The data cover 7 crystals of space group Pnma. For each one the table gives the effective hole mass, minimum direct gap and mean nearest-neighbour distance. We calculated them with r2SCAN+rVV10, using the unnamed plane-wave code.

| crystal | hole mass (mₑ) | minimum direct gap (eV) | mean nearest-neighbour distance (Å) |
|---|---|---|---|
| Sc2Se3 | 0.55 | 0.436 | 2.74 |
| Te2C | 0.58 | 1.065 | 1.91 |
| Se2C | 1.08 | 2.393 | 1.69 |
| SnSeO4 | 1.36 | 3.531 | 1.74 |
| CS2 | 1.53 | 3.229 | 1.55 |
| SnTeO4 | 1.78 | 2.173 | 1.88 |
| AsPO4 | 3.53 | 5.527 | 1.58 |

Crystals with a larger minimum direct gap mostly have a smaller mean nearest-neighbour distance. There are exceptions. SnSeO4 is an exception. Its minimum direct gap is larger than that of Se2C (3.531 eV against 2.393 eV). Yet its mean nearest-neighbour distance is larger: 1.74 Å against 1.69 Å. Sc2Se3 has the largest mean nearest-neighbour distance in the table, 2.74 Å. CS2 has the smallest mean nearest-neighbour distance, 1.55 Å.